For 15 crystals that contain magnesium, the table gives the minimum direct gaps as calculated with PBE+D3(BJ) in CP2K. The mean atomic mass requires no calculation of the crystal. It follows from the formula alone.

```
crystal        structure  minimum direct gap (eV)  mean atomic mass (u)
MgB2F8             P-3m1                    8.069                  18.0
NaMgHCl2            P2/m                    4.531                  23.8
MgSiN2            Pna2_1                    4.518                  20.1
NaMgHBr2            P2/m                    4.051                  41.6
MgS            rock salt                    3.639                  28.2
MgS          zinc blende                    3.256                  28.2
MgO             P4_2/mnm                    3.103                  20.2
LiMgN               Pnma                    2.321                  15.1
MgSnO2                Pm                    1.940                  43.8
BaCaMgTeO6         F-43m                    1.719                  42.5
LiMgAs              Pnma                    1.668                  35.4
MgZnSn2O4         P4/nmm                    1.561                  48.9
BaMg2Sb2           P-3m1                    1.365                  85.9
NaMgAs            P4/nmm                    1.103                  40.7
MgZn5Te3Se3         P3m1                    0.657                  80.9
```

The minimum direct gap ranges from 0.657 eV for MgZn5Te3Se3 to 8.069 eV for MgB2F8. The minimum direct gap and the mean atomic mass mostly move in opposite directions: crystals with a larger minimum direct gap usually show a lower mean atomic mass. Compare NaMgHCl2 and LiMgN: the first has the larger minimum direct gap, 4.531 eV against 2.321 eV, but its mean atomic mass is higher, 23.8 u against 15.1 u. Likewise, NaMgHBr2 has the larger minimum direct gap when compared with MgO (4.051 eV against 3.103 eV), but the mean atomic mass of NaMgHBr2, 41.6 u, is higher than that of MgO, 20.2 u.